Results for antimony vacancies: outward shift of the neighbours, maximum shift of a host atom and defect formation energy

The table lists outward shift of the neighbours, maximum shift of a host atom and defect formation energy for 9 antimony vacancies. We compute all values with MACE-MPA-0 in MACE.

| crystal | crystal structure | defect | mean outward shift of neighbours (Å) | max. shift of a host atom (Å) | defect formation energy (eV) |
|---|---|---|---|---|---|
| Co2Sb | P4/nmm | Sb vacancy, cell of 23 atoms | -0.04 | 0.118 | 2.36 |
| Sb2Te3 | Immm | Sb vacancy (site 2 of 2), cell of 29 atoms | 0.08 | 0.157 | -0.45 |
| Pa3Sb4 | I-43d | Sb vacancy, cell of 27 atoms | 0.02 | 0.312 | 2.67 |
| Al2SbP | P-4m2 | Sb vacancy, cell of 31 atoms | -0.46 | 0.628 | 2.03 |
| AlSb | zinc blende | Sb vacancy, cell of 31 atoms | -0.66 | 0.657 | 2.89 |
| CaMn2Sb2 | P-3m1 | Sb vacancy, −2.4% biaxial strain in the (0001) plane, cell of 29 atoms | -0.53 | 0.755 | 2.05 |
| Al3In3Sb5As | Pmm2 | Sb vacancy (site 1 of 5), cell of 23 atoms | -0.29 | 0.813 | 2.21 |
| AlInSbAs | P3m1 | Sb vacancy, cell of 35 atoms | -0.54 | 0.938 | 2.77 |
| BSb | – | Sb vacancy, sheet, cell of 31 atoms | -1.14 | 2.841 | 2.55 |

The maximum shift of a host atom is largest for the Sb vacancy in BSb (2.841 Å) and smallest for the Sb vacancy in Co2Sb (0.118 Å). The maximum shift of a host atom and the outward shift of the neighbours tend to move in opposite directions: a larger maximum shift of a host atom usually comes with a smaller outward shift of the neighbours. Compare the Sb vacancy in Al3In3Sb5As with the Sb vacancy in AlSb: the maximum shift of a host atom of the Sb vacancy in Al3In3Sb5As is larger (0.813 Å against 0.657 Å), and still its outward shift of the neighbours is larger, at -0.29 Å against -0.66 Å. The defects are neutral, and their energies refer to atoms exchanged with the pure elements.